### Crystals of space group I4/mmm: volume per atom, formation energy and density of states near the Fermi level

Calculations with HSE06 in the unnamed plane-wave code were carried out for 9 crystals of space group I4/mmm, and the resulting volume per atom, formation energy and density of states near the Fermi level are tabulated below.

| crystal | volume per atom (Å³) | formation energy (eV/atom) | DOS within 0.2 eV of the Fermi level (states/eV per atom) |
|---|---|---|---|
| Hf2TiC3 | 11.74 | −0.9845 | 0.1 |
| Hf3C2N | 12.19 | −1.3615 | 0.2 |
| Nb2VCN2 | 10.25 | −0.9116 | 0.3 |
| Hf4CN2 | 13.56 | −1.3403 | 0.4 |
| HfNb3N4 | 10.77 | −1.2156 | 0.4 |
| V7Ni | 12.63 | −0.0515 | 0.6 |
| LiPt8 | 14.67 | −0.2303 | 0.6 |
| CuPt8 | 14.80 | −0.0904 | 0.7 |
| V7Fe | 12.51 | 0.0386 | 0.7 |

Where the density of states near the Fermi level is higher, the formation energy is usually higher too. Hf4CN2 does not follow this tendency. Compared with Hf2TiC3, it has the higher density of states near the Fermi level (0.4 states/eV per atom against 0.1 states/eV per atom), but the lower formation energy (−1.3403 eV/atom against −0.9845 eV/atom). Crystals that contain carbon, 4 in number, have a mean density of states near the Fermi level of 0.2 states/eV per atom. For the others the mean is 0.6 states/eV per atom.